For 16 crystals of four elements, the density, formation energy and volume per atom come from calculations with LDA in VASP. The table collects them. The formula alone gives the mean atomic mass. No calculation was needed for it.

```
crystal	structure	density (g/cm³)	mean atomic mass (u)	formation energy (eV/atom)	volume per atom (Å³)
ScAl2GaN4	P3m1	4.11	28.1	-1.50	11.354
MgIn2GeO6	P-6m2	6.09	42.3	-2.06	11.513
Al8Co6CuPt	Pmmm	7.42	51.8	-0.67	11.583
Na3TaSb2O9	P-3m1	5.93	42.5	-2.24	11.890
Al2CdSnO6	P-6m2	5.31	38.1	-1.95	11.918
Ba2SrSn3O9	P-3m1	7.09	57.5	-2.62	13.473
Ba2HfNbO6	P4/mmm	7.80	64.2	-3.52	13.673
BaCaZr2O6	Pmm2	5.38	45.6	-3.64	14.077
Hf2Ni2SiGe	Pmn2_1	11.19	95.8	-0.90	14.222
Sr2LaNbO6	Amm2	5.00	50.3	-3.21	16.719
Si5Ge4Sn3C4	P3m1	5.04	52.2	0.50	17.180
Al2GaAsP2	P3m1	3.47	43.4	-0.50	20.767
GeSn3Se2S6	C2/m	4.83	64.9	-0.41	22.325
Ba2BiSbS6	Fm-3m	5.06	79.8	-0.98	26.171
GeSb2Te2Se2	I-4m2	6.40	104.2	-0.06	27.049
CdHgTeS	P3m1	6.82	118.2	-0.28	28.789
```

The volume per atom is largest for CdHgTeS (28.789 Å³) and smallest for ScAl2GaN4 (11.354 Å³). In general, a larger volume per atom goes with a higher mean atomic mass. Al2GaAsP2 and Ba2SrSn3O9 break the tendency. With 20.767 Å³, Al2GaAsP2 has a larger volume per atom than Ba2SrSn3O9, which has 13.473 Å³. Yet the mean atomic mass of Al2GaAsP2, 43.4 u, is lower than that of Ba2SrSn3O9, 57.5 u.